## Longitudinal speed of sound and lattice parameter a in crystals of the Cu3Au type

The table lists the longitudinal speed of sound and lattice parameter a of 9 crystals of the Cu3Au type, calculated with EAM in LAMMPS 22 Jul 2025.

```
crystal	longitudinal speed of sound (km/s)	a (Å)
Co3Cu	5.31	3.5613
Co3Ag	5.01	3.7220
FePd3	4.98	3.8288
AgPd3	4.43	3.9296
AlPt3	4.39	3.9158
AgPt3	4.25	3.9202
AuPd3	4.11	3.9385
Cu3Au	3.35	3.7501
Au3Pb	2.83	4.3136
```

For most crystals, the larger the lattice parameter a, the lower the longitudinal speed of sound. The trend does not always hold. AgPd3 has a larger lattice parameter a than Cu3Au (3.9296 Å against 3.7501 Å), yet its longitudinal speed of sound is higher: 4.43 km/s compared with 3.35 km/s.